# Screening of films with (10-10) faces by mean nearest-neighbour distance and density of states near the Fermi level

Using GPAW with PBE, we computed the mean nearest-neighbour distance and density of states near the Fermi level for a set of 10 films with (10-10) faces, listed in the table that follows.

```
crystal             crystal structure                     film  mean nearest-neighbour distance (Å)  DOS within 0.2 eV of the Fermi level (states/eV per atom)
TaNb2N3(10-10)                      –   8 Å, Ta at the surface                                 2.15                                                      0.483
Ba3Al3SiGe2(10-10)                R32                    8.7 Å                                 2.84                                                      0.590
Pt2Te3Se(10-10)                     –  14 Å, Se at the surface                                 2.64                                                      0.437
CoGe2(10-10)                CdI2 type                   13.1 Å                                 2.32                                                      0.610
TlSe(10-10)                  P6_3/mmc                    9.0 Å                                 2.94                                                      0.543
Sc2Pb(10-10)                        –   9 Å, Sc at the surface                                 3.01                                                      1.639
FeGe(10-10)                    P6/mmm                    7.2 Å                                 2.43                                                      0.870
LiAuSn(10-10)                P6_3/mmc                   16.4 Å                                 2.81                                                      0.308
Nb2C(10-10)                         –   8 Å, Nb at the surface                                 2.15                                                      0.881
Al6Cu2Ru(10-10)                 P-3m1                   14.1 Å                                 2.48                                                      0.464
```

In this table, the mean nearest-neighbour distance and the density of states near the Fermi level show no clear relation to each other.